Table of minimum direct gaps: crystals that contain gallium

For 10 crystals that contain gallium, the table shows minimum direct gaps. These are results of PW91 calculations run in FLEUR. The structures used here were relaxed in advance at the LDA level. The mean atomic mass comes from the formula, not from the calculations.

| crystal | structure | mean atomic mass (u) | minimum direct gap (eV) |
|---|---|---|---|
| GaAlAs2 | P-4m2 | 61.6 | 1.172 |
| Ga3AsP2 | P3m1 | 57.7 | 1.416 |
| Ga2AsP | P-4m2 | 61.3 | 1.271 |
| ZnAlGaS4 | I-4 | 41.5 | 2.965 |
| GaInP2 | P-4m2 | 61.6 | 1.079 |
| Ga2S3 | Imm2 | 47.1 | 1.699 |
| YScGaN3 | Imm2 | 40.9 | 1.630 |
| LiGaO2 | P4/mmm | 27.2 | 1.649 |
| GaSb | zinc blende | 95.7 | 0.197 |
| GaInN2 | P-4m2 | 53.1 | 0.448 |

ZnAlGaS4 has the largest minimum direct gap in the table, at 2.965 eV, and GaSb the smallest, at 0.197 eV. A larger minimum direct gap tends to go with a lower mean atomic mass, though not in every case. One exception: GaAlAs2 has a larger minimum direct gap than GaInN2, 1.172 eV against 0.448 eV, but a higher mean atomic mass, 61.6 u against 53.1 u.